Computed band gap and mean nearest-neighbour distance for crystals of space group I-4m2 that contain sulfur

The table below lists the band gap and mean nearest-neighbour distance of 13 crystals of space group I-4m2 that contain sulfur, calculated at the PBE level with VASP 6.6.1.

```
crystal    band gap (eV)  mean nearest-neighbour distance (Å)
W4CS                0.00                                 2.20
FeS                 0.00                                 2.22
Zn2CdSeS2           1.22                                 2.43
Mg5TeS4             1.64                                 2.51
ZnHg4S5             0.00                                 2.53
ZrHfS4              0.50                                 2.53
HfSnS4              0.94                                 2.54
Mg5Te2S3            1.94                                 2.58
KMg2AsS             1.03                                 2.59
CdHg4S5             0.00                                 2.59
Cd5Se4S             0.56                                 2.65
GeSb2S4             0.00                                 2.72
Hg3Te2S             0.00                                 2.76
```

Comparing the mean nearest-neighbour distance with the band gap, we find no clear trend in this table. A similar mean nearest-neighbour distance, 2.58 Å for Mg5Te2S3 and 2.59 Å for KMg2AsS, does not imply a similar band gap: the values are 1.94 eV and 1.03 eV.